**Crystals that contain bismuth: volume per atom and formation energy**

For this comparison I took 11 crystals that contain bismuth and calculated their volume per atom and formation energy with PET-OMat-S, using UPET.

\begin{tabular}{lrr}
\hline
crystal & volume per atom (Å³) & formation energy (eV/atom) \\
\hline
InPd4Bi (P-6m2) & 18.067 & -0.341 \\
Y2Ni2BiSb (R3m) & 22.051 & -0.783 \\
Fe2NiBi3S8 (R3m) & 22.411 & -0.189 \\
CaCuBi (half-Heusler) & 25.102 & -0.462 \\
Ca2HfMnBi4 (P-4m2) & 28.293 & -0.309 \\
Hg3Bi2 (P-3m1) & 30.228 & 0.129 \\
Al2Ga2Bi3As (Fmm2) & 30.867 & -0.022 \\
GeBiSbTe4 (I-4m2) & 33.170 & -0.037 \\
La4Bi3 (I-43d) & 34.546 & -0.910 \\
PbBiSbTe4 (I-4m2) & 36.482 & -0.122 \\
Cs3Bi (Fm-3m) & 54.013 & -0.318 \\
\hline
\end{tabular}

The volumes per atom range from 18.067 Å³ for InPd4Bi up to 54.013 Å³ for Cs3Bi. The formation energy tells me little about the volume per atom here. The two do not seem to be related in any clear way.